Maximum atomic spin moment and maximum gap near the Fermi level across point defects in crystals that contain hafnium

The table lists maximum atomic spin moment and maximum gap near the Fermi level for 9 point defects in crystals that contain hafnium. All values were calculated with vdW-DF-cx in SIESTA. The structures were relaxed beforehand with PBE.

| crystal | crystal structure | defect | max. spin moment of an atom (μB) | max. gap near the Fermi level (eV) |
|---|---|---|---|---|
| Zr3HfO8 | Immm | V-doped, cell of 24 atoms | 0.988 | 1.2 |
| HfGeO4 | Cmmm | Ge vacancy, cell of 23 atoms | 0.954 | 2.4 |
| Hf2VAlO8 | I-4 | V-on-Hf antisite (site 1 of 2), cell of 24 atoms | 0.823 | 1.3 |
| Cs2HfCl6 | Fm-3m | S-doped, cell of 36 atoms | 0.823 | 3.1 |
| HfTiSi2O8 | I-4m2 | N-doped, cell of 36 atoms | 0.759 | 1.3 |
| Hf2SiGeO8 | I-4 | Hf vacancy (site 1 of 2), cell of 23 atoms | 0.744 | 3.5 |
| HfSi3O8 | P2 | Si vacancy (site 3 of 3), cell of 23 atoms | 0.521 | 4.3 |
| HfTiPb2O6 | Pmm2 | 8.33% F | 0.406 | 2.6 |
| ZrHfO4 | I-4m2 | Al-doped, cell of 30 atoms | 0.202 | 3.7 |

- The largest maximum gap near the Fermi level belongs to the Si vacancy in HfSi3O8 (4.3 eV), and the smallest maximum gap near the Fermi level to V-doped Zr3HfO8 (1.2 eV).
- Maximum atomic spin moment and maximum gap near the Fermi level run in opposite directions, as a rule. A larger maximum atomic spin moment mostly comes with a smaller maximum gap near the Fermi level.
- Exceptions exist. Take the Hf vacancy in Hf2SiGeO8: its maximum atomic spin moment, 0.744 μB, is larger than that of HfTiPb2O6 with 8.33% F, 0.406 μB. Yet its maximum gap near the Fermi level, 3.5 eV, is larger than that of HfTiPb2O6 with 8.33% F, 2.6 eV.